### Computed volume per atom and formation energy of selected crystals of space group Cm that contain sulfur

For 11 crystals of space group Cm that contain sulfur, the volume per atom and formation energy were calculated with PBE+D3(BJ) using the unnamed code, and the results are collected in the table below.

```
crystal      volume per atom (Å³)  formation energy (eV/atom)
PtSeS                      18.667                       -0.42
In6Te2SeS3                 29.749                       -0.44
In6TeSe2S3                 28.806                       -0.49
PtW2Se2S4                  19.261                       -0.50
Ga6TeSe2S3                 23.956                       -0.58
Mo4Te3Se2S3                20.512                       -0.64
Al6TeSe2S3                 23.928                       -0.70
Ta2Nb2Te3S5                21.176                       -0.86
Nb2W3Se5S5                 19.058                       -0.86
Hf4Se3S5                   22.740                       -1.55
Hf3SeS5                    22.153                       -1.63
```

The volume per atom and the formation energy do not appear to be related in any clear way for these crystals. The volume per atom increases steadily along the series Al6TeSe2S3 23.928 Å³, Ga6TeSe2S3 23.956 Å³, In6TeSe2S3 28.806 Å³, in which a single element is replaced by the next one down its group.